Table of volume per atom and formation energy for crystals of space group P6_3/mmc

Below are the volume per atom and formation energy of 10 crystals of space group P6_3/mmc. The calculations used PET-MAD-S 1.6+D3(BJ) as implemented in UPET 0.3.1. The mean atomic mass was obtained from the formula and is not an output of the runs.

| crystal | volume per atom (Å³) | mean atomic mass (u) | formation energy (eV/atom) |
|---|---|---|---|
| MgMoN2 | 9.493 | 37.1 | -1.1728 |
| CaMoN2 | 11.119 | 41.0 | -1.1796 |
| MoS2 | 17.855 | 53.4 | -1.0725 |
| NaS | 21.198 | 27.5 | -1.1163 |
| ZnS | 21.999 | 48.7 | -0.7822 |
| KZnP | 23.369 | 45.2 | -0.6172 |
| NaHgSb | 28.594 | 115.1 | -0.2924 |
| CsMgBr3 | 31.946 | 79.4 | -2.0951 |
| KHgSb | 33.033 | 120.5 | -0.4639 |
| BaS | 39.138 | 84.7 | -2.3855 |

- The volume per atom is largest for BaS, at 39.138 Å³, and smallest for MgMoN2, at 9.493 Å³.
- Crystals with a larger volume per atom mostly have a higher mean atomic mass as well.
- The tendency does not hold for NaS and CaMoN2. Although NaS has a larger volume per atom (21.198 Å³ against 11.119 Å³), its mean atomic mass of 27.5 u is lower than the 41.0 u of CaMoN2.
- Averaged over the 3 crystals that contain molybdenum, the volume per atom is 12.822 Å³. For the rest it is 28.468 Å³.